# Data for crystals that contain boron: calculated mean nearest-neighbour distance and band gap

Listed here are 13 crystals that contain boron with their mean nearest-neighbour distance and band gap. These are calculated values, obtained with PW91 in SIESTA, not measurements.

| crystal | structure | mean nearest-neighbour distance (Å) | band gap (eV) |
|---|---|---|---|
| AlBN2 | P3m1 | 1.655 | 4.285 |
| AlGaB2N4 | Cm | 1.681 | 3.920 |
| BC2N | P222_1 | 1.564 | 2.237 |
| InBN2 | R3m | 1.724 | 0.817 |
| AlBP2 | R3m | 2.121 | 0.721 |
| B2PN | R3m | 1.701 | 0.402 |
| InBP2 | P-4m2 | 2.205 | 0.206 |
| YB2 | P6/mmm | 2.175 | 0.000 |
| In2B3Sb4P | R3m | 2.358 | 0.000 |
| TiB | rock salt | 2.266 | 0.000 |
| Sc3SnB | Pm-3m | 2.518 | 0.000 |
| Sc9InSn2B3 | P-3m1 | 2.521 | 0.000 |
| ReB2 | P6_3/mmc | 1.970 | 0.000 |

The mean nearest-neighbour distance and the band gap tend to run in opposite directions here. Where the mean nearest-neighbour distance is larger, the band gap is mostly smaller. InBP2 and ReB2 show an exception. The mean nearest-neighbour distance is larger for InBP2 (2.205 Å, against 1.970 Å for ReB2), yet the band gap of InBP2 is larger: 0.206 eV against 0.000 eV. A mean band gap of 2.975 eV is found for the 3 crystals that contain aluminium, against 0.366 eV for all other crystals in the table. AlGaB2N4 and B2PN have nearly the same mean nearest-neighbour distance (1.681 Å and 1.701 Å), but clearly different band gaps: 3.920 eV and 0.402 eV.